Crystals that contain zinc: maximum atomic spin moment and volume per atom

Here we look at 7 crystals that contain zinc. Their maximum atomic spin moment and volume per atom were calculated with PBE+U in VASP and are given in the table. The column with the mean atomic mass needs no calculation, since the formula fixes it.

| crystal | max. spin moment of an atom (μB) | volume per atom (Å³) | mean atomic mass (u) |
|---|---|---|---|
| Eu3ZnCo3 (Cmcm) | 6.83 | 21.9 | 99.7 |
| VZnAgF6 (P-31c) | 1.89 | 13.2 | 37.6 |
| ZnCdFeF6 (Cc) | 3.78 | 13.6 | 38.6 |
| Cs2MnZnF6 (P4/mmm) | 4.67 | 16.4 | 50.0 |
| Li2ZnCoF7 (Imma) | 3.24 | 11.9 | 24.7 |
| V2ZnAg2F14 (C2/m) | 1.02 | 13.7 | 34.2 |
| Mn3Zn2SbO8 (P6_3mc) | 4.41 | 11.9 | 39.0 |

The largest maximum atomic spin moment belongs to Eu3ZnCo3 (6.83 μB). The smallest maximum atomic spin moment belongs to V2ZnAg2F14 (1.02 μB). Crystals with a higher mean atomic mass mostly have a larger maximum atomic spin moment as well. The tendency does not hold everywhere. Compare VZnAgF6 and Li2ZnCoF7: the mean atomic mass is 37.6 u for VZnAgF6 and 24.7 u for Li2ZnCoF7, while the maximum atomic spin moment is 1.89 μB for VZnAgF6 and 3.24 μB for Li2ZnCoF7, so the maximum atomic spin moment of VZnAgF6 is smaller.